# Results for crystals of space group P4/nmm: band gap and volume per atom

The following table holds the band gap and volume per atom of 11 crystals of space group P4/nmm. All values come from calculations with LDA in Quantum ESPRESSO.

```
crystal	band gap (eV)	volume per atom (Å³)
CrCoAs	0.000	12.1
WO3	0.542	13.6
LiBeAs	0.919	13.7
IrW	0.000	14.7
CrAg3BrO4	0.742	15.2
NaZnAs	0.456	19.0
NaMgAs	1.063	21.8
NaInSi	0.000	23.2
KMgP	1.835	23.4
LaIO	3.105	24.6
BaHI	2.245	26.4
```

Close values of the volume per atom (23.2 Å³ for NaInSi, 23.4 Å³ for KMgP) do not bring close values of the band gap, which are 0.000 eV and 1.835 eV. Sorting by volume per atom, we find that the band gap mostly rises along with it. A comparison of NaInSi and LiBeAs runs against this tendency. NaInSi has the larger volume per atom of the two (23.2 Å³ against 13.7 Å³), while its band gap (0.000 eV) is smaller than that of LiBeAs (0.919 eV).

Band gaps from LDA usually come out smaller than measured ones.